Band gap and formation energy for a set of crystals of space group Pmm2

The band gap and formation energy of 11 crystals of space group Pmm2 were computed with r2SCAN+rVV10 in the unnamed code. The table collects the results.

| crystal | band gap (eV) | formation energy (eV/atom) |
|---|---|---|
| BaSrTi2O6 | 2.25 | -3.516 |
| SrCaTi2O6 | 2.39 | -3.498 |
| HfTi2GeO8 | 2.81 | -2.949 |
| Zr2SnPbO6 | 1.84 | -2.713 |
| HfTiSn2O6 | 1.76 | -2.606 |
| Ti2BrN2Cl | 0.89 | -1.815 |
| Re3WO12 | 0.00 | -1.778 |
| TiTaMo2S8 | 0.00 | -1.167 |
| ReMo3S8 | 0.00 | -0.911 |
| ReMo3Se8 | 0.00 | -0.608 |
| Si7C9 | 0.00 | 0.805 |

Crystals with a higher formation energy mostly have a smaller band gap. For HfTi2GeO8 and BaSrTi2O6 the order is not as expected. HfTi2GeO8 has a higher formation energy (-2.949 eV/atom against -3.516 eV/atom) and a larger band gap (2.81 eV against 2.25 eV). Crystals that contain oxygen (6 of them) have a mean band gap of 1.84 eV, compared with 0.18 eV for the others.